The following 11 crystals of two elements were calculated with PBEsol in the unnamed code. The table gives their formation energy and c-axis product of resistivity and mean free path.

```
crystal	formation energy (eV/atom)	c-axis product of resistivity and mean free path (×10⁻¹⁶ Ω m²)
CaIn2 (P6_3/mmc)	-0.4955	93.57
BaSi2 (CdI2 type)	-0.4356	25.64
TaNi2 (I4/mmm)	-0.3496	15.12
ZrCu (P4/nmm)	-0.1354	13.39
In2Ag (P4/mmm)	-0.0293	12.41
TaC (WC type)	-0.2565	9.84
AgRu3 (P4/mmm)	0.3620	9.84
Mg3In2 (R-3m)	-0.0285	8.36
Na2In (I4/mcm)	-0.0707	7.94
Ti3Mo2 (R-3m)	-0.1180	6.69
Ti2Ta3 (I4/mmm)	0.0899	6.50
```

The formation energy ranges from -0.4955 eV/atom for CaIn2 to 0.3620 eV/atom for AgRu3. Crystals with a larger c-axis product of resistivity and mean free path tend to have a lower formation energy, though not without exception. Compare AgRu3 and Ti3Mo2: the c-axis product of resistivity and mean free path is 9.84 ×10⁻¹⁶ Ω m² for AgRu3 and 6.69 ×10⁻¹⁶ Ω m² for Ti3Mo2, so AgRu3 has the larger c-axis product of resistivity and mean free path. Its formation energy is nevertheless higher, at 0.3620 eV/atom against -0.1180 eV/atom.